Collected here are the density of states near the Fermi level and mean nearest-neighbour distance of 8 films that contain niobium, as obtained from PBEsol calculations in VASP 6.6.1.

\begin{tabular}{lrrrr}
\hline
crystal & crystal structure & film & DOS within 0.2 eV of the Fermi level (states/eV per atom) & mean nearest-neighbour distance (Å) \\
\hline
ZrNb(001) & P2\_1/m & 11.3 Å & 1.4 & 2.7762 \\
Y2Nb2AgPd(110) & – & 9 Å, Ag at the surface & 1.3 & 2.7601 \\
Hf5NbN6(100) & C2/m & 9.5 Å & 0.5 & 2.1576 \\
ZrNbCN(11-20) & R3m & 9.6 Å & 0.3 & 2.1448 \\
TiNbN2(10-10) & P-3m1 & 7.6 Å & 0.6 & 2.0831 \\
Nb2CN(10-10) & R-3m & 4.5 Å & 0.6 & 2.0262 \\
NbVN2(11-20) & P3m1 & 4.6 Å & 0.5 & 1.8830 \\
TiNbO4(100) & I-4m2 & 7.8 Å & 0.2 & 1.8785 \\
\hline
\end{tabular}

Among these crystals, the largest mean nearest-neighbour distance belongs to ZrNb(001) (2.7762 Å) and the smallest mean nearest-neighbour distance to TiNbO4(100) (1.8785 Å). On the whole, a higher density of states near the Fermi level goes with a larger mean nearest-neighbour distance in this table. An exception to the tendency is found in TiNbN2(10-10) and Hf5NbN6(100), where the density of states near the Fermi level is higher for TiNbN2(10-10) (0.6 states/eV per atom versus 0.5 states/eV per atom) while the mean nearest-neighbour distance of TiNbN2(10-10) is smaller (2.0831 Å versus 2.1576 Å).